### Table of electron affinity, minimum direct gap and ionisation energy for sheets that contain tellurium

Calculations with optB86b-vdW in VASP 6.6.1 give the electron affinity, minimum direct gap and ionisation energy for each of the 8 sheets that contain tellurium in the table. The crystal structures were relaxed beforehand with PBE+D3(BJ).

| crystal | form | electron affinity (eV) | minimum direct gap (eV) | ionisation energy (eV) |
|---|---|---|---|---|
| BiSbTe2Se | 2 layers | 4.6 | 0.47 | 5.0 |
| BiSbTe3 | 2 layers | 4.5 | 0.48 | 5.0 |
| Sb2Te3 | 2 layers | 4.2 | 0.64 | 4.8 |
| GaTe | 4 layers | 4.4 | 0.88 | 4.8 |
| InTe | 2 layers | 4.2 | 1.05 | 5.2 |
| Bi4Te2Se3S | single layer | 4.9 | 1.14 | 5.7 |
| Bi2Te3 | single layer | 4.5 | 1.27 | 5.5 |
| MoTeS | 2 layers | 5.1 | 1.41 | 6.1 |

The minimum direct gap mostly follows the ionisation energy: crystals with a higher ionisation energy generally show a larger minimum direct gap. Compare BiSbTe2Se with Sb2Te3: the ionisation energy is higher for BiSbTe2Se (5.0 eV) than for Sb2Te3 (4.8 eV), while the minimum direct gap of BiSbTe2Se (0.47 eV) is smaller than that of Sb2Te3 (0.64 eV). This is an exception to the tendency. Among the crystals, 3 contain antimony. Their mean minimum direct gap is 0.53 eV, while the other crystals have a mean of 1.15 eV. Of the crystals in the table, MoTeS has the largest minimum direct gap (1.41 eV) and BiSbTe2Se has the smallest minimum direct gap (0.47 eV).